Crystals that contain nickel compared by density and heat capacity at 300 K

What follows is a table of density and heat capacity at 300 K for 12 crystals that contain nickel, all of it calculated with PBEsol in VASP.

```
crystal       structure  density (g/cm³)  isobaric heat capacity at 300 K (J/(K·mol of atoms))
NiW3         Cu3Au type             17.6                                                  24.6
Ga3NiRu2          P-3m1             10.1                                                  24.0
NiAsSe            P2_13              7.3                                                  23.9
ZrAlNi2         Heusler              7.0                                                  24.2
Al3Ni5             Cmmm              6.9                                                  22.9
Ni2SiGe3          Pn-3m              6.9                                                  23.9
CaNi2As2         I4/mmm              6.4                                                  24.6
Mg4NiAg3Sb4       P-43m              6.3                                                  24.5
Ni3IrSi8          Pm-3m              6.1                                                  21.8
Ni3PtSi8          Pm-3m              6.0                                                  22.2
ScZrNi4Si4         Cmmm              6.0                                                  22.4
Co3NiSi8          Pm-3m              5.1                                                  21.5
```

The heat capacity at 300 K barely separates NiW3 (24.6 J/(K·mol of atoms)) from Mg4NiAg3Sb4 (24.5 J/(K·mol of atoms)). The density does, at 17.6 g/cm³ against 6.3 g/cm³. I see a general tendency for the density to be higher when the heat capacity at 300 K is higher. It is a tendency, not a law. The tendency does not hold for CaNi2As2 compared with NiAsSe. Although the heat capacity at 300 K of CaNi2As2 is higher (24.6 J/(K·mol of atoms) against 23.9 J/(K·mol of atoms)), its density, 6.4 g/cm³, is lower than the 7.3 g/cm³ of NiAsSe. I found another exception in Mg4NiAg3Sb4 and Al3Ni5. Although Mg4NiAg3Sb4 has the higher heat capacity at 300 K of the two, 24.5 J/(K·mol of atoms) versus 22.9 J/(K·mol of atoms), its density is lower: 6.3 g/cm³ against 6.9 g/cm³ for Al3Ni5. Splitting the table in two, I get a mean heat capacity at 300 K of 22.4 J/(K·mol of atoms) for the 5 crystals that contain silicon and of 24.1 J/(K·mol of atoms) for the rest.